### Crystals with the hcp structure: density and volume per atom

The following table gathers the density and volume per atom of 7 crystals with the hcp structure. All values come from calculations with PBE, carried out in JDFTx 1.7.0. We should keep in mind that volumes from PBE tend to be slightly larger than measured, which makes the densities slightly too low.

```json
[
  {"crystal": "Ir", "density (g/cm³)": 21.94, "volume per atom (Å³)": 14.6},
  {"crystal": "Pt", "density (g/cm³)": 20.71, "volume per atom (Å³)": 15.6},
  {"crystal": "Ru", "density (g/cm³)": 12.13, "volume per atom (Å³)": 13.8},
  {"crystal": "Zn", "density (g/cm³)": 7.10, "volume per atom (Å³)": 15.3},
  {"crystal": "Ti", "density (g/cm³)": 4.57, "volume per atom (Å³)": 17.4},
  {"crystal": "Y", "density (g/cm³)": 4.48, "volume per atom (Å³)": 33.0},
  {"crystal": "Be", "density (g/cm³)": 1.87, "volume per atom (Å³)": 8.0}
]
```

Comparing the volume per atom with the density, we find no clear pattern connecting the two for these crystals. Density follows directly from two quantities, the mean atomic mass and the volume per atom: it is the first divided by the second. Taking the mass in u and the volume in Å³, we multiply by 1.6605 to obtain g/cm³. In the table, Ir has the highest density and Be the lowest, with values of 21.94 g/cm³ and 1.87 g/cm³ respectively.